Calculated band gaps of crystals of space group P-43m that contain sulfur

For 11 crystals of space group P-43m that contain sulfur I calculated the band gaps with GLLB-SC, running the calculations in GPAW. The table lists the results. The geometries were relaxed with PBE in a separate step before I ran these calculations. The mean atomic mass is not a result of the calculations. It follows directly from each formula.

```
crystal  mean atomic mass (u)  band gap (eV)
Cd4Se3S                    90          1.489
Cd4SeS3                    78          1.945
Be4SeS3                    26          4.355
Zn4TeS3                    61          2.293
Mg3CdS4                    39          4.736
Zn4Te3S                    85          1.702
TaCu3S4                    62          3.191
MgCd3S4                    61          3.075
Cd4TeS3                    84          1.615
Cd4Te3S                   108          1.200
Be4Se3S                    38          4.208
```

The band gap and the mean atomic mass tend to run against each other: where the band gap is larger, the mean atomic mass is mostly lower. This does not hold for TaCu3S4 and Zn4TeS3: TaCu3S4 has the larger band gap of the two, 3.191 eV against 2.293 eV, and still the higher mean atomic mass, 62 u against 61 u. Of all the crystals here, Mg3CdS4 has the largest band gap (4.736 eV) and Cd4Te3S the smallest band gap (1.200 eV).